**The change in volume per atom, distance to the site's neighbours and gap between filled and empty levels of point defects in crystals that contain selenium**

The 15 point defects in crystals that contain selenium in the table below were calculated with HSE06 in the unnamed code, and for each we give the change in volume per atom, distance to the site's neighbours and gap between filled and empty levels.

| crystal | crystal structure | defect | change in volume (%) | mean distance to neighbours (Å) | gap between filled and empty levels (eV) |
|---|---|---|---|---|---|
| PbSe2 | I4/mcm | 25% V | −7.6 | 2.8970 | 0.000 |
| InHgPSe | R3m | 14.3% Ga | −1.8 | 2.4219 | 0.634 |
| PbSe | rock salt | 6.25% Na | −1.1 | 3.0661 | 0.000 |
| Ag2HgSiTe2Se2 | C2 | Al-doped, cell of 32 atoms | −0.6 | 2.5987 | 0.000 |
| Mg3Pb4Se4S3 | R3m | 8.33% Sn | −0.3 | 2.9931 | 0.708 |
| Ag2HgSnSe2S2 | C2 | 12.5% Au | −0.2 | 2.7341 | 0.916 |
| SrCuSeF | P4/nmm | 12.5% Na | 0.0 | 2.3494 | 0.000 |
| GeSe2 | I-42d | In-doped, cell of 48 atoms | 0.0 | 2.5854 | 0.000 |
| Ga2TeSe2 | I4_1md | Bi-doped, cell of 30 atoms | 0.1 | 2.7150 | 1.308 |
| Bi2SeO2 | I4/mmm | As-doped, cell of 45 atoms | 0.6 | 1.9361 | 1.408 |
| Mg2CdSe3 | Cc | 16.7% As | 0.6 | 2.6454 | 0.867 |
| In2SeS2 | I4_1md | P-doped, cell of 40 atoms | 1.0 | 2.5333 | 1.613 |
| Ga4CdSb4Se | R3m | Bi-doped, cell of 40 atoms | 1.2 | 2.7667 | 0.000 |
| Mg2GaCuSe4 | I-42m | I-doped, cell of 40 atoms | 2.4 | 2.8553 | 0.278 |
| Ag2HgSiSe2S2 | C2 | Br-doped, cell of 32 atoms | 3.5 | 2.2956 | 0.000 |

In this table, the gap between filled and empty levels shows no clear dependence on the change in volume per atom.